**Density of states near the Fermi level, formation energy, lattice parameter a and net spin moment per atom of crystals of space group P4/mmm**

Using VASP 6.6.1 with r2SCAN-L, we computed the density of states near the Fermi level, formation energy, lattice parameter a and net spin moment per atom of 6 crystals of space group P4/mmm. The table gives the values.

| crystal | DOS within 0.2 eV of the Fermi level (states/eV per atom) | formation energy (eV/atom) | a (Å) | net moment per atom (μB) |
|---|---|---|---|---|
| CaMnO2 | 0.234 | -2.44 | 3.847 | 0.845 |
| CaCrO2 | 0.521 | -2.39 | 3.900 | 0.755 |
| CaNiO2 | 0.523 | -2.05 | 3.768 | 0.062 |
| FeNi | 0.597 | -0.07 | 2.504 | 1.658 |
| FePt | 0.656 | -0.23 | 2.730 | 1.683 |
| FeCu | 0.760 | 0.15 | 2.524 | 1.375 |

Crystals with a larger lattice parameter a mostly had a smaller net spin moment per atom, though not in every case. An exception to this was found in CaMnO2 compared with CaNiO2: 3.847 Å against 3.768 Å for the lattice parameter a, which is larger for CaMnO2, but 0.845 μB against 0.062 μB for the net spin moment per atom, which is larger for CaMnO2. We split the table into the 3 crystals that contain calcium and the rest. Their mean net spin moments per atom were 0.554 μB and 1.572 μB. The net spin moment per atom was largest for FePt (1.683 μB) and smallest for CaNiO2 (0.062 μB).